Calculated elastic constant C12 and transverse speed of sound for crystals that contain gold

The values in the table were obtained from PET-MAD-S 1.6 calculations in UPET and cover the elastic constant C12 and transverse speed of sound of 18 crystals that contain gold.

| crystal | structure | C12 (GPa) | transverse speed of sound (km/s) |
|---|---|---|---|
| Sr2AuP | Heusler | 15 | 2.11 |
| Li3AuI4 | I4/mmm | 23 | 1.49 |
| AuSbTe2 | R3m | 32 | 1.51 |
| Na2AuSn | F-43m | 37 | 1.64 |
| Ca2AuN | R3m | 38 | 2.29 |
| In2AuSb3 | P-3m1 | 46 | 1.04 |
| InAg2Au | P-3m1 | 67 | 1.36 |
| In3Au7Sn2Bi3 | P3m1 | 69 | 0.54 |
| Au4IN | I-4m2 | 70 | 1.22 |
| CuAuSn2 | R3 | 80 | 1.56 |
| AuGe2 | fluorite | 82 | 1.30 |
| In3Au2Pd | R3m | 83 | 0.70 |
| Cu3Au2PdSn6 | R3 | 84 | 1.63 |
| Cu2AgAu | I4/mmm | 97 | 1.73 |
| AgAuPd2Sn | P3m1 | 109 | 1.29 |
| Nb8Au | I4/mmm | 113 | 1.98 |
| HfAuGe | I4/mmm | 149 | 1.82 |
| AuRu | WC type | 205 | 1.55 |

- The highest transverse speed of sound in the table was found for Ca2AuN (2.29 km/s), the lowest transverse speed of sound for In3Au7Sn2Bi3 (0.54 km/s).
- In this table, the transverse speed of sound and the elastic constant C12 showed no clear relation.
- The 4 crystals that contain indium had a mean transverse speed of sound of 0.91 km/s, against 1.65 km/s for the remaining crystals.

These calculations did not show whether all of these crystals can be made, and some of them exist only on paper.